Below are 12 films with (11-20) faces with their surface energy and mean nearest-neighbour distance. All values come from PET-MAD-S 1.6 calculations run in UPET.

| crystal | crystal structure | film | surface energy (J/m²) | mean nearest-neighbour distance (Å) |
|---|---|---|---|---|
| GeSiC2(11-20) | R3m | 7.9 Å | 2.037 | 1.702 |
| Sc3AlN4(11-20) | R-3m | 6.2 Å | 2.682 | 1.999 |
| TiTa3C3(11-20) | R3m | 4.6 Å | 3.670 | 2.063 |
| HfMoN2(11-20) | P-6m2 | 7.4 Å | 2.536 | 2.118 |
| Ge4SnC(11-20) | P3m1 | 7.8 Å | 0.463 | 2.262 |
| Al3SbAs2(11-20) | P3m1 | 4.2 Å | 0.588 | 2.435 |
| LiAgCl2(11-20) | R-3m | 7.4 Å | 0.349 | 2.456 |
| Mg2PBr(11-20) | R3m | 12.7 Å | 0.437 | 2.460 |
| AlGa2SbAs2(11-20) | P3m1 | 6.2 Å | 0.689 | 2.473 |
| BaSi2(11-20) | P6/mmm | 8.2 Å | 0.401 | 2.739 |
| Pb2SeS(11-20) | R-3m | 8.6 Å | 0.278 | 2.767 |
| AuPd(11-20) | R-3m | 10.1 Å | 1.441 | 2.775 |

Sorting by surface energy roughly reverses the order by mean nearest-neighbour distance: a higher surface energy mostly goes with a smaller mean nearest-neighbour distance. AuPd(11-20) and LiAgCl2(11-20) break the pattern. AuPd(11-20) has the higher surface energy, 1.441 J/m² to 0.349 J/m², but its mean nearest-neighbour distance is larger, 2.775 Å to 2.456 Å. Across the table the surface energy ranges from 0.278 J/m² for Pb2SeS(11-20) to 3.670 J/m² for TiTa3C3(11-20).